Table of Poisson's ratio, Debye temperature, formation energy and shear modulus for crystals that contain lutetium

Using UPET with PET-OMAD-S, we computed Poisson's ratio, Debye temperature, formation energy and shear modulus for 10 crystals that contain lutetium. The values follow.

\begin{tabular}{lrrrrr}
\hline
crystal & structure & Poisson's ratio & elastic Debye temperature (K) & formation energy (eV/atom) & shear modulus (GPa) \\
\hline
LiLuCu2 & Heusler & 0.458 & 115.07 & -0.03 & 5.8 \\
Lu2Au2GeSn & P3m1 & 0.317 & 211.58 & -0.77 & 37.9 \\
Lu2Pt2BiSb & R3m & 0.290 & 227.84 & -1.06 & 48.9 \\
Lu3InP & Pm-3m & 0.276 & 232.87 & -0.64 & 37.1 \\
RbLuS2 & R-3m & 0.270 & 233.83 & -1.72 & 22.8 \\
LuYOs4Si4 & Cmmm & 0.301 & 334.99 & -0.69 & 75.6 \\
LuYAl6 & P4/mmm & 0.184 & 426.86 & -0.41 & 56.5 \\
LuScIn2N4 & P2/m & 0.265 & 507.95 & -0.84 & 107.1 \\
Lu2HfB6 & R-3m & 0.170 & 616.58 & -0.76 & 178.1 \\
LuTi3N4 & Pm-3m & 0.226 & 696.57 & -1.78 & 160.4 \\
\hline
\end{tabular}

Of all entries, LuTi3N4 has the highest Debye temperature, at 696.57 K, and LiLuCu2 the lowest, at 115.07 K. Crystals whose Debye temperature is higher tend to have a lower Poisson's ratio. One case against the tendency is LuYOs4Si4 versus Lu3InP: Debye temperature 334.99 K against 232.87 K, but Poisson's ratio 0.301 against 0.276, so the Poisson's ratio of LuYOs4Si4 is higher.